Crystals with the rutile structure compared by volume per atom and lattice parameter c

The table lists volume per atom and lattice parameter c for 8 crystals with the rutile structure. All values were calculated with revPBE in SIESTA.

\begin{tabular}{lrr}
\hline
crystal & volume per atom (Å³) & c (Å) \\
\hline
SnO2 & 13.2 & 3.2992 \\
WO2 & 11.4 & 2.7181 \\
ZrO2 & 13.2 & 3.2797 \\
Ti2N & 12.6 & 3.0542 \\
TiO2 & 10.8 & 2.9819 \\
Hf2N & 15.8 & 3.2765 \\
NbO2 & 12.1 & 2.9350 \\
HfO2 & 13.0 & 3.2537 \\
\hline
\end{tabular}

Sorting by lattice parameter c roughly sorts by volume per atom too. The crystals with a larger lattice parameter c mostly show a larger volume per atom. Not every pair fits. For SnO2, the lattice parameter c is 3.2992 Å, larger than the 3.2765 Å of Hf2N. Its volume per atom of 13.2 Å³ is smaller than the 15.8 Å³ of Hf2N. Take TiO2 10.8 Å³, ZrO2 13.2 Å³, HfO2 13.0 Å³. Only one element differs, each a row further down the same group. The volume per atom shows no steady trend.